Densities of states near the Fermi level across a set of crystals that contain ruthenium

Calculations with PBEsol in GPAW provide the densities of states near the Fermi level of the 18 crystals that contain ruthenium gathered in the table below. Before these calculations were made, the structures had been relaxed with a different method, PBE. The mean atomic mass is listed alongside the calculated values, although it follows simply from the composition given by the formula.

```
crystal            structure  mean atomic mass (u)  DOS within 0.2 eV of the Fermi level (states/eV per atom)
Al4CoNiRu2              R-3m                  53.5                                                      0.218
RuB4                    Pnnm                  28.9                                                      0.244
NiPdRuSi6               P3m1                  48.3                                                      0.264
Ba2TaRuO6             P4/mmm                  65.3                                                      0.306
NiRuSi4                 R-3m                  45.4                                                      0.353
SrTiRuPbO6              P4mm                  54.0                                                      0.369
Sc4AlInRu2              Pmmm                  65.5                                                      0.371
Cu2Ru2SbAs              P4mm                  87.7                                                      0.396
NiIrRuSi6               I4mm                  57.8                                                      0.412
RuWO4                   Cmmm                  58.2                                                      0.482
CoNiRuGe6               P3m1                  72.7                                                      0.497
IrRuSi4               P4/mmm                  67.6                                                      0.564
SrRuO3      cubic perovskite                  47.3                                                      0.597
FeRuBi2O6                 R3                  67.1                                                      0.644
RuBiO3                   R3c                  71.6                                                      0.688
TiTa2NbRu4              Cmmm                 113.4                                                      0.920
TaCoPtRu                P4mm                 134.0                                                      1.033
Rh3Ru               P6_3/mmc                 102.5                                                      1.462
```

The mean atomic mass broadly follows the density of states near the Fermi level, so that crystals whose density of states near the Fermi level is higher tend to have a mean atomic mass that is higher too. A departure from this tendency is seen for SrRuO3 and Ba2TaRuO6. Of the two, SrRuO3 has the higher density of states near the Fermi level, 0.597 states/eV per atom compared with 0.306 states/eV per atom, whereas its mean atomic mass, 47.3 u, is lower than the 65.3 u of Ba2TaRuO6. The tendency is broken as well by FeRuBi2O6 and Cu2Ru2SbAs. Of the two, FeRuBi2O6 has the higher density of states near the Fermi level (0.644 states/eV per atom against 0.396 states/eV per atom), whereas its mean atomic mass is lower: 67.1 u for FeRuBi2O6 and 87.7 u for Cu2Ru2SbAs.